### Computed maximum atomic spin moment and maximum gap near the Fermi level across point defects in crystals that contain fluorine

The table below lists the maximum atomic spin moment and maximum gap near the Fermi level of 9 point defects in crystals that contain fluorine. I calculate all values with r2SCAN+rVV10 in the unnamed code. I relaxed the crystal structures beforehand with PBEsol, a different method from the one behind these values.

```
crystal	crystal structure	defect	max. spin moment of an atom (μB)	max. gap near the Fermi level (eV)
Nb2Ag2N3F3	C2	25% Co	1.8	0.638
Fe2TeSO8F2	C2	Mg-doped, cell of 28 atoms	3.9	0.679
Na4CuPdF8	P-1	F vacancy (site 3 of 4), cell of 27 atoms	0.8	0.909
K2MnF4	I4/mmm	H interstitial, cell of 29 atoms	4.2	1.286
MnNiF4	Cmmm	Mn vacancy, cell of 23 atoms	4.1	1.757
BaSrIClF2	Pm	25% Te	0.6	2.913
PbClF	Pmmn	O-doped, −2% biaxial strain in the (100) plane, cell of 24 atoms	0.4	3.335
KBe2BO3F2	R32	F vacancy, cell of 35 atoms	0.1	4.909
RbKAl2F8	Cmmm	F vacancy (site 1 of 3), cell of 23 atoms	0.1	5.339
```

Of all the crystals here, the F vacancy in RbKAl2F8 comes out with the largest maximum gap near the Fermi level (5.339 eV), while Nb2Ag2N3F3 with 25% Co has the smallest (0.638 eV). On the whole, the maximum atomic spin moment falls as the maximum gap near the Fermi level rises: where the maximum gap near the Fermi level is larger, the maximum atomic spin moment tends to be smaller. Compare the H interstitial in K2MnF4 with Nb2Ag2N3F3 with 25% Co. The maximum gap near the Fermi level is 1.286 eV for the H interstitial in K2MnF4 and 0.638 eV for Nb2Ag2N3F3 with 25% Co. The maximum atomic spin moment is 4.2 μB and 1.8 μB. So the H interstitial in K2MnF4 has the larger maximum gap near the Fermi level and yet the larger maximum atomic spin moment. Of the crystals in the table, 3 contain potassium. Their mean maximum gap near the Fermi level is 3.845 eV, against 1.705 eV for the others.